We calculated the maximum atomic spin moment and degree of spin polarisation near the Fermi level of 13 crystals of space group P4/mmm that contain oxygen using PBEsol as implemented in GPAW 26.7.0, and the results are collected in the following table. The mean atomic mass given in the table follows from the composition alone and does not depend on the calculations.

\begin{tabular}{lrrr}
\hline
crystal & max. spin moment of an atom (μB) & mean atomic mass (u) & degree of spin polarisation (\%) \\
\hline
FeCoO2 & 3.6 & 37 & 76.6 \\
Ba2MnHgO4 & 2.6 & 74 & 71.7 \\
Sr2MnCoO6 & 2.4 & 39 & 15.6 \\
LuFe2BiO6 & 2.4 & 59 & 71.1 \\
Ba2MnCoO6 & 2.4 & 48 & 25.1 \\
CoNiO2 & 2.2 & 37 & 54.1 \\
TaFeGe2O6 & 2.2 & 48 & 74.5 \\
HfVCu2O4 & 2.0 & 53 & 35.5 \\
Sr2RuPbO6 & 1.7 & 58 & 74.2 \\
Sr2VCoO6 & 1.6 & 38 & 57.1 \\
Sr2VAsO6 & 0.8 & 40 & 63.2 \\
SrTiRu2O6 & 0.8 & 43 & 16.8 \\
Ce2AlRuO6 & 0.8 & 50 & 83.7 \\
\hline
\end{tabular}

Of all entries, Ce2AlRuO6 shows the highest degree of spin polarisation near the Fermi level, 83.7 %, and Sr2MnCoO6 the lowest, 15.6 %. Comparing the mean atomic mass with the degree of spin polarisation near the Fermi level, we find no clear trend in this table.